**Computed minimum direct gap, ionisation energy and electron affinity for films that contain tin**

The table below lists the minimum direct gap, ionisation energy and electron affinity of 7 films that contain tin, as calculated with PBEsol in GPAW. All crystal structures had been relaxed with r2SCAN before the present calculations were made.

| crystal | crystal structure | film | minimum direct gap (eV) | ionisation energy (eV) | electron affinity (eV) |
|---|---|---|---|---|---|
| SnSiO4(100) | P-42_1m | 4.5 Å | 2.641 | 7.769 | 5.13 |
| SnS2(001) | Fd-3m | 7.8 Å | 0.953 | 5.827 | 4.87 |
| Si5Sn(11-20) | P3m1 | 4.0 Å, H-capped | 2.079 | 4.980 | 2.90 |
| ZnSnSb2(110) | I-42d | 4.4 Å | 0.817 | 4.733 | 4.17 |
| GeSnTeSe(11-20) | R3m | 8.4 Å | 0.997 | 4.719 | 3.92 |
| Si3Ge2SnC2(11-20) | P3m1 | 9.0 Å | 0.242 | 4.711 | 4.56 |
| Sn3TeSe2(100) | Immm | 4.4 Å | 0.923 | 4.417 | 3.61 |

The data indicate that ionisation energy and minimum direct gap tend to increase together. A higher ionisation energy is mostly accompanied by a larger minimum direct gap. This does not hold for SnS2(001) and Si5Sn(11-20). The ionisation energy is 5.827 eV for SnS2(001) and 4.980 eV for Si5Sn(11-20), whereas the minimum direct gap is 0.953 eV for SnS2(001) and 2.079 eV for Si5Sn(11-20), so that the minimum direct gap of SnS2(001) is smaller.